Band gaps in a set of crystals that contain sulfur

For this report, the band gaps of 12 crystals that contain sulfur were calculated with HSE06@PBE using GPAW 26.7.0, and the results are collected in the following table. For the structures, I used geometries that had been relaxed earlier with LDA. It should be said that the mean atomic mass does not come from the calculations but simply from the formula of each crystal.

| crystal | mean atomic mass (u) | band gap (eV) |
|---|---|---|
| Au4S3O3 (C2) | 93.21 | 1.2 |
| ZnPb2SeS2 (Cm) | 103.81 | 1.2 |
| CdHgS2 (P-4m2) | 94.28 | 1.3 |
| Cd2TeS (P-4m2) | 96.12 | 1.3 |
| Cd4Te3S (P-43m) | 108.06 | 1.4 |
| NaAg2SbS4 (I-42m) | 61.09 | 1.6 |
| KNa5S6 (Amm2) | 28.87 | 1.8 |
| In2CdS4 (spinel) | 67.18 | 2.4 |
| CaZnSeS (P3m1) | 54.12 | 2.9 |
| Ga2S3 (Cc) | 47.13 | 3.1 |
| Cs2ZnS2 (Ibam) | 79.06 | 4.1 |
| SiS2O6 (P2_1/c) | 20.91 | 7.0 |

There is a tendency in the table for a higher mean atomic mass to go together with a smaller band gap, even if not every crystal fits it. One exception can be seen when comparing Cs2ZnS2 with KNa5S6. Although Cs2ZnS2 has the higher mean atomic mass (79.06 u against 28.87 u), its band gap of 4.1 eV is larger than that of KNa5S6, which is 1.8 eV.